Collected here are the density of states near the Fermi level and surface energy of 8 films with (010) faces that contain antimony, as obtained from PBEsol calculations in Quantum ESPRESSO.

| crystal | crystal structure | film | DOS within 0.2 eV of the Fermi level (states/eV per atom) | surface energy (J/m²) |
|---|---|---|---|---|
| Zr2GaSb(010) | Amm2 | 3.9 Å | 1.3 | 1.80 |
| ReSb4(010) | P-1 | 12.9 Å | 0.5 | 0.60 |
| CaSb2(010) | Cmcm | 8.5 Å | 0.5 | 0.60 |
| Li2RuSb2(010) | Cmcm | 7.0 Å | 0.4 | 0.17 |
| V2SbTeS(010) | P2_1/m | 11.6 Å | 0.8 | 1.07 |
| MgSb2(010) | P2_1/m | 10.1 Å | 0.3 | 0.48 |
| CuAg2Sb(010) | Pmn2_1 | 10.3 Å | 0.3 | 0.52 |
| NbSb2(010) | C2/m | 7.2 Å | 0.6 | 1.45 |

In most cases, a crystal with a higher density of states near the Fermi level also has a higher surface energy. An exception to the tendency is found in Li2RuSb2(010) and CuAg2Sb(010), where the density of states near the Fermi level is higher for Li2RuSb2(010) (0.4 states/eV per atom versus 0.3 states/eV per atom) while the surface energy of Li2RuSb2(010) is lower (0.17 J/m² versus 0.52 J/m²).